For 10 crystals with the cubic perovskite structure, the table gives the density and volume per atom. These are calculated values, obtained with PBEsol in VASP. The mean atomic mass is included for reference and follows from the formula, not from any calculation.

| crystal | mean atomic mass (u) | density (g/cm³) | volume per atom (Å³) |
|---|---|---|---|
| CaLiF3 | 20.80 | 3.43 | 10.08 |
| SrTiO3 | 36.70 | 5.16 | 11.82 |
| SrVO3 | 37.31 | 5.57 | 11.12 |
| SrZrO3 | 45.37 | 5.34 | 14.11 |
| CaTlH3 | 49.50 | 5.55 | 14.80 |
| LaAlS3 | 52.41 | 4.40 | 19.77 |
| SrHfO3 | 62.82 | 7.60 | 13.73 |
| BeTeSe3 | 74.71 | 4.25 | 29.20 |
| RbCdI3 | 115.72 | 4.72 | 40.69 |
| NaPbI3 | 122.18 | 4.20 | 48.35 |

Of all the crystals listed, NaPbI3 has the largest volume per atom (48.35 Å³) and CaLiF3 the smallest (10.08 Å³). There is a tendency for the volume per atom and the mean atomic mass to rise together, so a larger volume per atom usually comes with a higher mean atomic mass. One exception is CaTlH3, with a volume per atom of 14.80 Å³ and a mean atomic mass of 49.50 u, compared with SrHfO3, with a volume per atom of 13.73 Å³ and a mean atomic mass of 62.82 u. Its volume per atom is larger, but its mean atomic mass is lower.